Calculated mean nearest-neighbour distance, band gap and effective hole mass for crystals of space group Cm

The mean nearest-neighbour distance, band gap and effective hole mass of 10 crystals of space group Cm were computed at the r2SCAN level with VASP. The table below collects the results. The mean atomic mass followed from the formula and was not part of the calculated results. Some of these crystals exist only on paper, and calculations of this kind did not establish whether all of them can be made.

| crystal | mean atomic mass (u) | mean nearest-neighbour distance (Å) | band gap (eV) | hole mass (mₑ) |
|---|---|---|---|---|
| Zr2HfTiO8 | 44.7 | 2.008 | 3.3 | 3.403 |
| Mg2GeSnO4 | 38.0 | 2.031 | 2.0 | 0.791 |
| Sc2Sn2Se5 | 80.2 | 2.716 | 0.7 | 0.541 |
| Ba4Y2ScAlSe10 | 88.3 | 2.774 | 1.9 | 0.514 |
| MgZnTe2 | 86.2 | 2.687 | 2.3 | 0.369 |
| Al3As2P | 43.6 | 2.408 | 1.8 | 0.344 |
| Al3In3AsP5 | 54.6 | 2.416 | 1.9 | 0.338 |
| Si13Ge | 31.3 | 2.356 | 0.8 | 0.213 |
| Al3Ga3Sb4As2 | 77.2 | 2.531 | 0.8 | 0.180 |
| Al3GaIn2SbAs5 | 73.1 | 2.501 | 1.0 | 0.164 |

As a tendency, the mean nearest-neighbour distance was larger for crystals with a higher mean atomic mass. Zr2HfTiO8 was an exception when compared with Si13Ge. Its mean atomic mass was higher, 44.7 u against 31.3 u, and yet its mean nearest-neighbour distance was smaller, 2.008 Å against 2.356 Å.